Using r2SCAN in VASP 6.6.1, we obtained the density of states near the Fermi level, work function, mean nearest-neighbour distance and surface energy of 11 films with (010) faces that contain silicon. The table shows them.

```
crystal	crystal structure	film	DOS within 0.2 eV of the Fermi level (states/eV per atom)	work function (eV)	mean nearest-neighbour distance (Å)	surface energy (J/m²)
Si2GeSnC2(010)	Cm	5.1 Å	0.34	5.09	1.977	1.5
PdPtSi2(010)	P2_1/m	7.1 Å	0.34	4.87	2.379	1.5
TiIrSi2(010)	Pmc2_1	9.3 Å	0.61	4.79	2.390	1.6
CoPtSiGe(010)	Pmc2_1	12.1 Å	0.32	4.65	2.301	1.9
WMoSi4(010)	Cmmm	11.7 Å	0.29	4.56	2.541	2.6
VWSi4(010)	Cmmm	15.6 Å	0.49	4.41	2.524	2.4
MoSiGe(010)	Fdd2	11.0 Å	0.56	4.31	2.497	1.5
TaWSi(010)	Ima2	6.0 Å	0.84	4.05	2.504	3.2
ZrWSi2(010)	Pmc2_1	5.0 Å	0.27	3.95	2.497	1.8
Zr3Ru2MoSi3(010)	Amm2	5.9 Å	0.82	3.93	2.555	2.6
TiSi(010)	Cmmm	8.3 Å	0.75	3.54	2.630	1.2
```

For work function, Si2GeSnC2(010) stands at the top with 5.09 eV. TiSi(010) stands at the bottom with 3.54 eV. In most cases, a larger work function goes with a smaller mean nearest-neighbour distance.

An exception is WMoSi4(010). Its work function of 4.56 eV is larger than the 3.95 eV of ZrWSi2(010). Its mean nearest-neighbour distance of 2.541 Å is larger than the 2.497 Å of ZrWSi2(010). The mean work function is 4.68 eV among the 3 crystals that contain germanium and 4.26 eV among the remaining ones.